# Crystals of space group C2 and their volume per atom, formation energy and maximum atomic spin moment

For this table we took 9 crystals of space group C2 and ran PBE+U calculations in VASP 6.6.1 to get their volume per atom, formation energy and maximum atomic spin moment. The mean atomic mass was simply worked out from each formula and was not part of the calculated results.

| crystal | volume per atom (Å³) | mean atomic mass (u) | formation energy (eV/atom) | max. spin moment of an atom (μB) |
|---|---|---|---|---|
| Li6TiV2F18 | 11.4 | 20 | -3.29 | 1.0 |
| Li2TiNi2O5 | 9.1 | 26 | -2.27 | 1.8 |
| Na5Mn2Ni5O12 | 10.2 | 30 | -1.55 | 3.3 |
| SrFePO5 | 14.1 | 32 | -2.64 | 4.2 |
| FeCoAs2O8 | 9.8 | 33 | -1.55 | 4.3 |
| MnGa2As3O12 | 15.1 | 34 | -1.86 | 3.9 |
| Zr2CrAg2F14 | 15.6 | 38 | -3.17 | 2.9 |
| Sr2CoCu2O5 | 12.9 | 44 | -1.83 | 2.5 |
| Cs3NaFe2F8 | 19.2 | 49 | -2.79 | 3.8 |

On the whole, volume per atom and mean atomic mass moved together here. Where the volume per atom was larger, the mean atomic mass was mostly higher. One exception was Li6TiV2F18 against FeCoAs2O8. Li6TiV2F18 had the larger volume per atom (11.4 Å³ against 9.8 Å³), yet its mean atomic mass was lower, 20 u against 33 u. Another case like that was MnGa2As3O12 versus Sr2CoCu2O5. The volume per atom of MnGa2As3O12 came out at 15.1 Å³ and that of Sr2CoCu2O5 at 12.9 Å³, so MnGa2As3O12 was ahead there, but the mean atomic mass of MnGa2As3O12 was lower at 34 u, compared with 44 u for Sr2CoCu2O5.